We computed band gap, work function, surface energy and mean nearest-neighbour distance with PBEsol in the unnamed plane-wave code for 20 films that contain arsenic, and the table gives the results.

```
crystal	crystal structure	film	band gap (eV)	work function (eV)	surface energy (J/m²)	mean nearest-neighbour distance (Å)
Ba2MgAs2(100)	Cmc2_1	6.8 Å	0.00	3.18	0.867	2.83
SrPdAs(11-20)	P6_3/mmc	8.5 Å	0.00	3.77	1.076	2.65
HfTiGa2As2(100)	C2	8.9 Å	0.00	4.29	1.389	2.63
Cd2As3I(001)	C2/c	15.6 Å	0.00	4.84	0.583	2.60
SrNiAgAs2(100)	I-4m2	6.4 Å	0.00	3.87	0.868	2.58
BaCu2As2(100)	I4/mmm	8.4 Å	0.00	4.16	0.733	2.56
AuSnAs(100)	C2	16.7 Å	0.00	4.88	0.440	2.54
Nb4As3P(010)	Cm	6.8 Å	0.00	4.10	2.296	2.53
LaRu2As2(100)	I4/mmm	6.3 Å	0.00	4.06	1.696	2.53
Hf4BiAsP2(11-20)	P-6m2	5.6 Å	0.00	4.12	1.753	2.53
Nb2AsP(010)	Imm2	8.5 Å	0.00	4.62	2.788	2.51
KFe2As2(101)	I4/mmm	3.6 Å	0.00	4.36	1.023	2.50
TiAs(11-20)	P6_3/mmc	5.4 Å	0.00	4.35	1.647	2.44
EuMnCoAs2(100)	I-4m2	5.9 Å	0.00	3.79	1.537	2.44
Al4SbAsP2(11-20)	R3m	6.0 Å	0.00	5.15	0.805	2.40
MnGaFeAs(001)	P2_1	14.0 Å	0.00	4.51	1.611	2.37
FeAs2(100)	Pnnm	5.2 Å	0.00	5.00	1.365	2.35
Ni2AsP(11-20)	P-6m2	7.0 Å	0.00	5.10	1.204	2.25
CuSiAsS(11-20)	R3m	5.6 Å	0.00	5.20	0.651	2.21
NiAsO4(100)	I4_1md	9.3 Å	0.00	7.06	0.652	1.82
```

If you compare crystals two at a time, the one with the larger work function mostly has the smaller mean nearest-neighbour distance. The tendency does not hold for Cd2As3I(001) compared with EuMnCoAs2(100). Although the work function of Cd2As3I(001) is larger, at 4.84 eV against 3.79 eV, its mean nearest-neighbour distance of 2.60 Å is larger than the 2.44 Å of EuMnCoAs2(100). The largest mean nearest-neighbour distance in the table belongs to Ba2MgAs2(100) (2.83 Å), the smallest to NiAsO4(100) (1.82 Å).